Density and band gap: calculated values for crystals of four elements

The 12 crystals of four elements in this table are compared by density and band gap. The calculations used r2SCAN and were run in VASP.

\begin{tabular}{lrrr}
\hline
crystal & structure & density (g/cm³) & band gap (eV) \\
\hline
Zr3Ru2MoSi3 & Amm2 & 7.5 & 0.000 \\
Cu2HgSiTe4 & I-4 & 6.4 & 0.490 \\
TlMo2BiO6 & Pmm2 & 8.8 & 0.000 \\
Y2Sc2InN5 & C2/m & 5.8 & 1.164 \\
AlGaInN3 & Cm & 5.7 & 1.681 \\
Y3Sc3FeP2 & Amm2 & 4.5 & 0.000 \\
Nb3Co3Si2Ge & P-6 & 8.0 & 0.000 \\
Sr2NiWO6 & I4/m & 6.9 & 2.240 \\
CoCu2SnS4 & Fmm2 & 4.6 & 0.479 \\
BaNa2BrN & P4/mmm & 3.6 & 0.000 \\
Cd5SnSeS5 & Cm & 4.8 & 1.529 \\
Ba2YTaO6 & P4/mmm & 7.0 & 1.028 \\
\hline
\end{tabular}

With densities of 6.9 g/cm³ and 7.0 g/cm³, Sr2NiWO6 and Ba2YTaO6 are almost equal in density. Their band gaps, 2.240 eV and 1.028 eV, are not. Knowing the density of a crystal in this table does not allow a useful estimate of its band gap. Of the crystals in the table, 3 contain silicon. Their mean band gap is 0.163 eV, against 0.902 eV for the remaining crystals.